**Crystals of space group C2/c and their computed band gap on the k-point mesh and net spin moment per atom**

We calculated band gap on the k-point mesh and net spin moment per atom for 11 crystals of space group C2/c. The method was PBE+U, and the program was VASP. A gap below 0.1 eV counts as zero. The mean atomic mass column is derived from the formula alone.

| crystal | gap on the k-point mesh (eV) | mean atomic mass (u) | net moment per atom (μB) |
|---|---|---|---|
| Sr2EuI6 | 3.6 | 121 | 0.78 |
| TlCoAsO4 | 2.2 | 57 | 0.00 |
| Sr3CoRhO6 | 0.0 | 47 | 0.18 |
| CaCoSn2O6 | 1.2 | 43 | 0.30 |
| Sr3ScMnO6 | 1.4 | 42 | 0.36 |
| RbNi2F6 | 1.6 | 35 | 0.00 |
| MnAsO2F2 | 0.7 | 33 | 0.67 |
| MgMnGe2O6 | 1.5 | 32 | 0.00 |
| BaVP2O8 | 1.6 | 32 | 0.08 |
| Li2MnAs2O7 | 2.0 | 28 | 0.00 |
| LiV2F7 | 2.2 | 24 | 0.40 |

Between the mean atomic mass and the net spin moment per atom, this table shows no clear connection. For the 3 crystals that contain strontium, the mean net spin moment per atom is 0.44 μB. For the rest it is 0.18 μB.